# The minimum direct gap, electron affinity and ionisation energy of films with (010) faces

Calculations with SCAN in VASP have given us the minimum direct gap, electron affinity and ionisation energy of 9 films with (010) faces, which are set out in the table below. The geometries entering these calculations come from an earlier relaxation with r2SCAN.

\begin{tabular}{lrrrrr}
\hline
crystal & crystal structure & film & minimum direct gap (eV) & electron affinity (eV) & ionisation energy (eV) \\
\hline
CaH2(010) & Pnma & 7.1 Å & 3.853 & 1.1 & 4.79 \\
Sr3As4(010) & Fdd2 & 8.9 Å & 0.965 & 2.5 & 3.40 \\
SiGe(010) & Ama2 & 11.1 Å, H-capped & 1.304 & 3.6 & 4.93 \\
Ag4TeSe(010) & Pc & 4.3 Å & 1.602 & 3.7 & 5.24 \\
AlIn2As2P(010) & Imm2 & 18.7 Å & 1.192 & 4.0 & 5.15 \\
Ta2O5(010) & Cmmm & 19.7 Å & 2.314 & 4.6 & 5.91 \\
TiO2(010) & Pbcn & 5.6 Å & 3.110 & 4.7 & 7.70 \\
InAgS2(010) & Pna2\_1 & 16.3 Å & 1.265 & 4.8 & 6.02 \\
ZrSiGe2O8(010) & Cmmm & 9.6 Å & 2.372 & 4.8 & 7.18 \\
\hline
\end{tabular}

The highest ionisation energy in the table belongs to TiO2(010) (7.70 eV), and the lowest to Sr3As4(010) (3.40 eV). On the whole, crystals with a higher ionisation energy also tend to have a larger electron affinity, although the trend is not without exceptions.

The comparison between TiO2(010) and InAgS2(010) runs the other way. Although the ionisation energy of TiO2(010) is higher, at 7.70 eV against 6.02 eV, its electron affinity is smaller, at 4.7 eV against 4.8 eV. If we group together the 3 crystals that contain oxygen, their mean ionisation energy comes to 6.93 eV, while the other crystals average 4.92 eV.